**Crystals of space group Pm that contain nitrogen: density, band gap and formation energy**

Listed here are 12 crystals of space group Pm that contain nitrogen with their density, band gap and formation energy, as calculated with PBE in VASP 6.6.1. Mean atomic masses are taken from the formula of each crystal. They are not calculated results.

| crystal | density (g/cm³) | mean atomic mass (u) | band gap (eV) | formation energy (eV/atom) |
|---|---|---|---|---|
| Si5GeP2N6 | 3.14 | 25.6 | 0.00 | −0.52 |
| YSc4AlN6 | 4.50 | 31.6 | 0.23 | −1.66 |
| Zr3Si3N8 | 4.09 | 33.6 | 1.95 | −1.10 |
| ScAlIn2N4 | 5.21 | 44.7 | 1.16 | −0.65 |
| Ga5InN6 | 6.09 | 45.6 | 0.89 | −0.33 |
| YAlGa3In3N8 | 5.80 | 48.8 | 0.62 | −0.41 |
| SiGe3SnPbN8 | 5.92 | 48.9 | 0.61 | 0.14 |
| TaNbV2N4 | 9.08 | 54.0 | 0.00 | −1.13 |
| AlGa5Sb3N3 | 4.75 | 65.2 | 0.00 | −0.09 |
| TaNb2CN2 | 9.56 | 67.8 | 0.00 | −0.90 |
| Ta3Nb3C5N | 10.31 | 74.6 | 0.00 | −0.34 |
| In8Sb3N5 | 5.91 | 84.6 | 0.00 | 0.28 |

A higher mean atomic mass mostly goes with a higher density in this table. The tendency does not hold for AlGa5Sb3N3 and Ga5InN6: with 65.2 u the mean atomic mass of AlGa5Sb3N3 is higher than the 45.6 u of Ga5InN6, while the density of AlGa5Sb3N3, 4.75 g/cm³, is lower than that of Ga5InN6, 6.09 g/cm³. The lower density of AlGa5Sb3N3 comes from its larger volume per atom, 22.82 Å³ compared with 12.44 Å³ for Ga5InN6, which outweighs the heavier atoms. Likewise, In8Sb3N5 runs against the tendency when set beside TaNbV2N4: its mean atomic mass is higher (84.6 u against 54.0 u), while its density is lower (5.91 g/cm³ against 9.08 g/cm³). Although the atoms of In8Sb3N5 are heavier than those of TaNbV2N4, each occupies 23.79 Å³ against 9.87 Å³. That is why In8Sb3N5 is the less dense crystal. Averaged over the 3 crystals that contain niobium, the density comes to 9.65 g/cm³, against 5.05 g/cm³ for the rest.